The table below lists the formation energy, minimum optical phonon frequency, volume per atom and density of 12 crystals of space group Fmmm. All values were calculated with PET-MAD-S 1.6 in UPET 0.3.1.

```
crystal      formation energy (eV/atom)  min. optical phonon at Γ (cm⁻¹)  volume per atom (Å³)  density (g/cm³)
CaSbI                             -1.02                             50.0                 33.03             4.84
V2F                               -1.16                            159.3                 12.07             5.54
AlCuSn                             0.12                             76.6                 17.47             6.63
AlInCu                             0.01                             71.0                 16.91             6.72
Nb2F                              -1.17                            138.9                 15.93             7.12
ZrTi2Sn2Pb2                       -0.01                            -54.9                 22.78             8.73
W2MoSi6                           -0.36                            150.1                 13.31             8.76
Ta2F                              -1.05                             89.1                 16.01            13.17
Ta2Mo                             -0.06                             80.0                 17.22            14.72
Ti2W5                             -0.05                             35.4                 16.04            15.01
NbW6                              -0.02                             49.5                 16.22            17.49
TaW2                              -0.05                            104.2                 16.54            18.36
```

The minimum optical phonon frequency was highest for V2F, at 159.3 cm⁻¹, and lowest for ZrTi2Sn2Pb2, at -54.9 cm⁻¹. The minimum optical phonon frequency and the volume per atom tended to move in opposite directions: where the minimum optical phonon frequency was higher, the volume per atom was usually smaller.

This did not hold for AlCuSn and Ti2W5. The minimum optical phonon frequency of AlCuSn, 76.6 cm⁻¹, exceeded that of Ti2W5, 35.4 cm⁻¹, but the volume per atom of AlCuSn was larger, at 17.47 Å³ against 16.04 Å³. The tendency was also broken by Ta2Mo, whose minimum optical phonon frequency of 80.0 cm⁻¹ was higher than the 49.5 cm⁻¹ of NbW6, even though its volume per atom was larger, at 17.22 Å³ compared with 16.22 Å³ for NbW6. Negative entries in the phonon frequency table represented imaginary frequencies. Their presence showed that the structure was unstable in this form.